For this exercise I calculated the mean nearest-neighbour distance and formation energy of 12 crystals of four elements with revPBE, running the unnamed code, and collected the results in the table below. I did not calculate the mean atomic mass. It comes directly from the chemical formula.

```
crystal	mean atomic mass (u)	mean nearest-neighbour distance (Å)	formation energy (eV/atom)
Fe4Ni3PdB8 (Cm)	37.0	1.971	-0.2551
Fe4NiPd3B8 (Cm)	43.0	1.988	-0.1873
MgIn2SnO6 (P-6m2)	46.9	2.069	-1.4844
KLaRuO4 (I4mm)	49.0	2.126	-1.7646
Ba2TaAlO6 (Fm-3m)	57.9	2.181	-2.8144
Sr2ZrHfO6 (I4/m)	54.1	2.214	-3.1387
KLaHf2O6 (P4/mmm)	63.1	2.240	-3.0573
Ti3Co3SiGe2 (P-62m)	54.9	2.462	-0.6416
Ti3Ni3SiGe2 (P-62m)	54.8	2.472	-0.6882
Ti3Mo3SiGe2 (P-62m)	67.2	2.582	-0.4972
Ti3W3SiGe2 (P-62m)	96.5	2.585	-0.3688
KLaHf2S6 (P4/mmm)	72.7	2.690	-1.5332
```

On the whole, mean atomic mass rises with mean nearest-neighbour distance in this table, though not in every case. There are exceptions, such as Ti3Ni3SiGe2 and Ba2TaAlO6: Ti3Ni3SiGe2 has the larger mean nearest-neighbour distance (2.472 Å against 2.181 Å), yet its mean atomic mass is lower (54.8 u against 57.9 u). The largest mean nearest-neighbour distance in the table belongs to KLaHf2S6 (2.690 Å), the smallest to Fe4Ni3PdB8 (1.971 Å). The mean nearest-neighbour distance of Ti3Mo3SiGe2 (2.582 Å) is close to that of Ti3W3SiGe2 (2.585 Å). Their mean atomic masses, 67.2 u and 96.5 u, differ clearly.